Calculated formation energies of crystals of space group Cm

Here we give the formation energies of 16 crystals of space group Cm. The values come from PBEsol calculations in SIESTA. The mean atomic mass needs no calculation. The formula fixes it.

\begin{tabular}{lrr}
\hline
crystal & mean atomic mass (u) & formation energy (eV/atom) \\
\hline
Al5InN6 & 28 & -1.346 \\
Si5SnC4 & 31 & 0.525 \\
SrMg2Al2 & 38 & -0.109 \\
Nb3Si3C5 & 38 & -0.002 \\
Ga3InN4 & 48 & -0.547 \\
Zr2HfTiSi8 & 53 & -0.713 \\
Co3Ni3As4P2 & 60 & -0.362 \\
Li4La4SiGe5 & 70 & -0.747 \\
Al4GaSb5 & 79 & -0.129 \\
NiCuRu2 & 81 & 0.233 \\
ZrHf5C3N3 & 88 & -1.666 \\
Cd4TeSe3 & 102 & -0.433 \\
Ge2Bi2Te4Se & 128 & -0.131 \\
La3Ag3AuSn4 & 128 & -0.651 \\
ZnCdHg3Te4Se & 137 & -0.201 \\
Hg4TeSe3 & 146 & -0.225 \\
\hline
\end{tabular}

The mean atomic mass does not follow the formation energy in any clear way here. Al4GaSb5 and Ge2Bi2Te4Se are close in formation energy, with -0.129 eV/atom and -0.131 eV/atom. In mean atomic mass they are far apart, at 79 u and 128 u.